### Elastic constant C12, maximum zone-centre phonon frequency without LO shift, Debye temperature and Young's modulus in a set of crystals that contain selenium

The 11 crystals that contain selenium in the table below are compared by their elastic constant C12, maximum zone-centre phonon frequency without LO shift, Debye temperature and Young's modulus, which were computed with SevenNet at the SevenNet-l3i5+D3(BJ) level.

| crystal | C12 (GPa) | max. phonon at Γ, no LO shift (cm⁻¹) | elastic Debye temperature (K) | Young's modulus (GPa) |
|---|---|---|---|---|
| ZnCd3Te2Se2 (P3m1) | 40.58 | 191.63 | 159 | 33.61 |
| Na3AsSe3 (R3c) | 22.91 | 225.47 | 190 | 26.85 |
| Ba2Hf7Se16 (R-3) | 45.41 | 235.19 | 209 | 65.64 |
| MgCd3Te2Se2 (P3m1) | 38.64 | 252.87 | 156 | 30.56 |
| CdAg2GeSe4 (I-42m) | 50.39 | 259.87 | 144 | 25.64 |
| LaAgSeO (P3m1) | 70.97 | 273.16 | 163 | 32.99 |
| ZnHgSeS (R3m) | 42.77 | 273.83 | 170 | 38.40 |
| Mg7Se2S5 (I-4m2) | 36.37 | 397.66 | 305 | 45.83 |
| GaCu2BSe4 (I-4) | 60.29 | 548.48 | 259 | 65.43 |
| InCu2BSe4 (I-4) | 62.03 | 554.59 | 235 | 57.60 |
| AlCu2BSe4 (I-4) | 62.24 | 559.67 | 275 | 67.81 |

There is a tendency in the table for a higher Debye temperature to go together with a higher Young's modulus, even if not every crystal fits it. An example that breaks the trend is Na3AsSe3, whose Debye temperature of 190 K is higher than the 159 K of ZnCd3Te2Se2, but whose Young's modulus of 26.85 GPa is lower than the 33.61 GPa of ZnCd3Te2Se2. The two ends of the range of Young's modulus are AlCu2BSe4, with the highest Young's modulus of 67.81 GPa, and CdAg2GeSe4, with the lowest Young's modulus of 25.64 GPa. A mean Young's modulus of 63.61 GPa is found for the 3 crystals that contain copper, against 37.44 GPa for all the others. For the series AlCu2BSe4 67.81 GPa, GaCu2BSe4 65.43 GPa, InCu2BSe4 57.60 GPa, in which a single element moves down its group of the periodic table, each step brings a decrease in Young's modulus. Calculations like these do not establish whether all of the crystals can be made in practice, and some of them exist only on paper.